**Table of density, minimum optical phonon frequency and maximum zone-centre phonon frequency without LO shift for crystals that contain scandium**

UPET calculations with PET-OMat-S gave the density, minimum optical phonon frequency and maximum zone-centre phonon frequency without LO shift of the 15 crystals that contain scandium in the table.

| crystal | structure | density (g/cm³) | min. optical phonon at Γ (cm⁻¹) | max. phonon at Γ, no LO shift (cm⁻¹) |
|---|---|---|---|---|
| Sc2CoSiP4 | P-6m2 | 3.070 | -152.1 | 504.2 |
| Sc2CoSiAs4 | P-6m2 | 4.156 | -146.8 | 337.1 |
| ScAl2InN4 | P4/mmm | 5.276 | -132.4 | 727.7 |
| Sc2GeTe2Se2 | Imm2 | 5.096 | -82.9 | 237.5 |
| Y2Sc5GaN8 | C222 | 4.955 | -69.5 | 670.4 |
| Sc4Ga3N7 | Cm | 5.298 | -64.8 | 631.1 |
| Sc3V3Bi2 | Amm2 | 7.192 | 35.5 | 254.7 |
| ScGa2N3 | P6_3mc | 4.919 | 52.0 | 681.6 |
| Sc7GaN8 | R-3m | 4.554 | 70.3 | 644.0 |
| ScRuBi2O6 | R3 | 8.166 | 75.3 | 611.6 |
| YScSn | I4/mmm | 5.238 | 76.2 | 218.8 |
| ScIn5N6 | P31m | 6.140 | 94.7 | 566.9 |
| Sc2GaFe3 | P6_3/mmc | 6.124 | 105.4 | 287.5 |
| ScFeRh | Imma | 7.272 | 107.6 | 314.5 |
| ScCu2 | I4/mmm | 6.287 | 154.6 | 252.1 |

The highest minimum optical phonon frequency belongs to ScCu2, at 154.6 cm⁻¹, and the lowest minimum optical phonon frequency to Sc2CoSiP4, at -152.1 cm⁻¹. A higher density generally goes with a higher minimum optical phonon frequency here, though not in every case. Not every pair fits. Although the density of ScAl2InN4 is higher than that of Sc7GaN8 (5.276 g/cm³, 4.554 g/cm³), its minimum optical phonon frequency, -132.4 cm⁻¹, is lower than the 70.3 cm⁻¹ of Sc7GaN8. A negative frequency in this table stands for an imaginary frequency, so the structure is not stable in this form.